Calculated formation energy and elastic constant C13 of crystals that contain calcium

Calculated with PBEsol in the unnamed plane-wave code, the formation energy and elastic constant C13 of 17 crystals that contain calcium are collected in the table below.

| crystal | structure | formation energy (eV/atom) | C13 (GPa) |
|---|---|---|---|
| CaRu4Sn6 | I-42m | -0.286 | 90.2 |
| Ca2MgO3 | P-3m1 | -2.886 | 66.6 |
| SrCaTa2O6 | P4/mmm | -2.900 | 89.8 |
| Ca3La3CdPb | R-3m | -0.224 | 16.3 |
| CaLiP | P-62m | -1.067 | 28.5 |
| Ca2In3As3 | P4mm | -0.464 | 25.4 |
| Ca3BPO3 | P6_3/mmc | -2.424 | 31.8 |
| CaB3C3 | R3m | 0.037 | 180.8 |
| CaMgZnO3 | P3m1 | -2.228 | 68.8 |
| CaMgSi2Ge2 | R3m | -0.223 | 32.4 |
| CaInAsSe | R3m | -0.855 | 29.0 |
| SrCaO2 | P-3m1 | -2.799 | 32.9 |
| CaPt6B2 | P6/mmm | -0.561 | 104.3 |
| Ca2ClF3 | R3m | -3.548 | 32.1 |
| Ca3Ag3AsP2 | P-62m | -0.816 | 50.6 |
| CaCu2 | I4/mmm | 0.036 | 39.0 |
| Ca2CdSe2F2 | P-4m2 | -2.400 | 41.3 |

In this table, the elastic constant C13 and the formation energy show no clear relation. At 180.8 GPa, the elastic constant C13 of CaB3C3 is the highest in the set. That of Ca3La3CdPb, 16.3 GPa, is the lowest.

Although the elastic constant C13 of CaMgSi2Ge2 (32.4 GPa) is close to that of SrCaO2 (32.9 GPa), the formation energies are clearly apart, -0.223 eV/atom and -2.799 eV/atom. Averaged over the 3 crystals that contain boron, the elastic constant C13 comes to 105.6 GPa. For the others the mean is 45.9 GPa.